# Crystals of three elements and their computed bulk modulus, density and volume per atom

Calculations with PET-OMat-S in UPET supply the bulk modulus, density and volume per atom of 8 crystals of three elements, and the table collects the results.

| crystal | bulk modulus (GPa) | density (g/cm³) | volume per atom (Å³) |
|---|---|---|---|
| Mg3PCl3 (Pm-3m) | 54 | 2.426 | 20.6 |
| Ga3AlN4 (P-43m) | 173 | 5.288 | 11.5 |
| MnPtP (half-Heusler) | 122 | 9.305 | 16.7 |
| GaCu6Bi (Pmm2) | 95 | 9.448 | 14.5 |
| Ta2AlC3 (Cmcm) | 272 | 10.859 | 10.8 |
| Ru4BiP (P4mm) | 147 | 10.918 | 16.3 |
| Hf2NCl (P-6m2) | 125 | 11.345 | 14.9 |
| LuGa2Pt (P4/mmm) | 100 | 11.685 | 18.1 |

As a tendency, the crystals whose bulk modulus is higher show a smaller volume per atom, even if a few do not fit. A counterexample is provided by MnPtP, whose bulk modulus of 122 GPa is higher than the 95 GPa of GaCu6Bi, while its volume per atom (16.7 Å³) is nevertheless larger than the 14.5 Å³ of GaCu6Bi. The two ends of the table in bulk modulus are Ta2AlC3, with 272 GPa, and Mg3PCl3, with 54 GPa, the former having the highest bulk modulus and the latter the lowest bulk modulus.